**Crystals of space group P3m1 and their volume per atom, Young's modulus and elastic constant C13**

The table below lists the volume per atom, Young's modulus and elastic constant C13 of 18 crystals of space group P3m1, calculated with PBEsol in SIESTA 5.4.2. The formula alone determines the mean atomic mass, so that column is not a result of the calculations.

\begin{tabular}{lrrrr}
\hline
crystal & volume per atom (Å³) & mean atomic mass (u) & Young's modulus (GPa) & C13 (GPa) \\
\hline
B2PN & 8.79 & 16.7 & 446.14 & 59.68 \\
Al3As2P & 22.31 & 43.6 & 105.80 & 39.90 \\
Al3SbP2 & 23.49 & 44.1 & 97.27 & 37.22 \\
Al3SbAsP & 24.37 & 51.4 & 93.40 & 35.71 \\
Al2SbP & 24.93 & 51.7 & 87.08 & 32.59 \\
HfSiC2 & 13.04 & 57.6 & 170.73 & 131.95 \\
TiAlAg & 16.32 & 60.9 & 94.17 & 66.81 \\
Zn2PI & 25.27 & 72.2 & 36.87 & 8.57 \\
InCuSeS & 23.29 & 72.3 & 46.76 & 43.16 \\
Ga2SbP & 24.69 & 73.0 & 89.83 & 27.46 \\
Si2Ge3Sn3 & 26.75 & 78.8 & 88.64 & 27.10 \\
In2SbP & 30.34 & 95.6 & 60.10 & 28.67 \\
Cd8Te4Se3S & 30.26 & 104.9 & 35.43 & 38.05 \\
MgSnPbTe3 & 30.77 & 122.2 & 63.03 & 35.04 \\
Hg2SeS & 27.47 & 128.1 & 29.30 & 45.30 \\
MgHg2Te3 & 34.46 & 134.7 & 33.66 & 31.12 \\
Hg2TeS & 30.15 & 140.2 & 36.85 & 38.63 \\
HgCdTe2 & 34.64 & 142.1 & 36.19 & 32.28 \\
\hline
\end{tabular}

Among these crystals, Hg2SeS has the lowest Young's modulus (29.30 GPa) and B2PN the highest (446.14 GPa). As a rule, the higher the Young's modulus, the lower the mean atomic mass, though not without exceptions. Not every pair follows this. For Si2Ge3Sn3 and Zn2PI the Young's modulus is 88.64 GPa and 36.87 GPa, and the mean atomic mass is 78.8 u and 72.2 u, so Si2Ge3Sn3 has the higher Young's modulus but the higher mean atomic mass. Here a step down the group does not always shift the Young's modulus the same way: Al2SbP 87.08 GPa, Ga2SbP 89.83 GPa, In2SbP 60.10 GPa. Zn2PI and HgCdTe2 have nearly the same Young's modulus (36.87 GPa and 36.19 GPa), but their mean atomic mass differs clearly: 72.2 u against 142.1 u.